Band gaps of crystals that contain oxygen

For 12 crystals that contain oxygen the calculated band gaps are given below. The calculations used PBE and were run in FLEUR MaX-R8.1. The crystal structures had been relaxed with PBEsol before these calculations. Unlike the other columns, the mean atomic mass is taken from the formula rather than calculated.

```
crystal    structure  mean atomic mass (u)  band gap (eV)
SrHfO3        I4/mcm                    63           4.19
ScZnAlO4         R3m                    29           3.31
Ba2ZnWO6       Fm-3m                    62           3.05
HfTiO4      P2_12_12                    48           2.73
Y2SeO2         P-3m1                    58           2.16
InOF            R-3m                    50           1.54
Mg2HfSnO6     P4/mmm                    44           0.84
LiTi2O4       spinel                    24           0.00
CuAuO2         P-3m1                    73           0.00
TiTaV2O8        P2/m                    38           0.00
Nd2CuO4       I4/mmm                    59           0.00
MnInO3      P6_3/mmc                    44           0.00
```

Across these crystals, the band gap does not follow the mean atomic mass in any obvious way. For the 3 entries that contain hafnium, the mean band gap is 2.59 eV. The remaining entries give 1.12 eV.